### The band gap and ionisation energy of films with (11-20) faces

The table below lists the band gap and ionisation energy of 6 films with (11-20) faces. All values were calculated with WC in GPAW. The calculations start from structures that were relaxed earlier with HSE06.

| crystal | crystal structure | film | band gap (eV) | ionisation energy (eV) |
|---|---|---|---|---|
| MgSnPbSe3(11-20) | P3m1 | 8.3 Å | 1.28 | 4.8 |
| MgZn2P2(11-20) | P-3m1 | 5.9 Å | 0.59 | 5.0 |
| AlBPN(11-20) | P3m1 | 6.3 Å | 1.86 | 5.3 |
| CsIBr2(11-20) | R-3m | 9.6 Å | 1.75 | 5.8 |
| GaBiTeO6(11-20) | P312 | 10.4 Å | 2.19 | 6.9 |
| GaSiO3(11-20) | P-31m | 7.0 Å | 3.19 | 7.3 |

As a general tendency, the band gap and the ionisation energy rise together: crystals whose band gap is larger usually have a higher ionisation energy. This does not hold for MgSnPbSe3(11-20) and MgZn2P2(11-20). Although MgSnPbSe3(11-20) has the larger band gap of the two (1.28 eV against 0.59 eV), its ionisation energy is lower, at 4.8 eV against 5.0 eV. The two ends of the band gap column are GaSiO3(11-20), whose value of 3.19 eV is the largest, and MgZn2P2(11-20), whose value of 0.59 eV is the smallest.